The table below lists the mean nearest-neighbour distance and energy above the bulk of 10 single layers, calculated with PET-OMat-S+D3(BJ) in UPET.

```json
[
  {"crystal": "Bi2Te3", "mean nearest-neighbour distance (Å)": 3.0913, "energy above the bulk (J/m²)": 0.404},
  {"crystal": "Sb6Te8S", "mean nearest-neighbour distance (Å)": 2.9832, "energy above the bulk (J/m²)": 0.381},
  {"crystal": "SbBr3", "mean nearest-neighbour distance (Å)": 2.8304, "energy above the bulk (J/m²)": 0.171},
  {"crystal": "Sn2Se3S", "mean nearest-neighbour distance (Å)": 2.6569, "energy above the bulk (J/m²)": 0.340},
  {"crystal": "Re3Te2Se2Br", "mean nearest-neighbour distance (Å)": 2.5716, "energy above the bulk (J/m²)": 0.374},
  {"crystal": "GaTe", "mean nearest-neighbour distance (Å)": 2.5630, "energy above the bulk (J/m²)": 0.306},
  {"crystal": "SiSnSe2S2", "mean nearest-neighbour distance (Å)": 2.4370, "energy above the bulk (J/m²)": 0.317},
  {"crystal": "WS2", "mean nearest-neighbour distance (Å)": 2.4107, "energy above the bulk (J/m²)": 0.515},
  {"crystal": "Ga2AgSbS5", "mean nearest-neighbour distance (Å)": 2.3943, "energy above the bulk (J/m²)": 0.300},
  {"crystal": "ZrHfO4", "mean nearest-neighbour distance (Å)": 2.1048, "energy above the bulk (J/m²)": 0.418}
]
```

Of the crystals in the table, WS2 has the highest energy above the bulk (0.515 J/m²) and SbBr3 the lowest (0.171 J/m²). There is no evident relation in this table between the mean nearest-neighbour distance of a crystal and its energy above the bulk.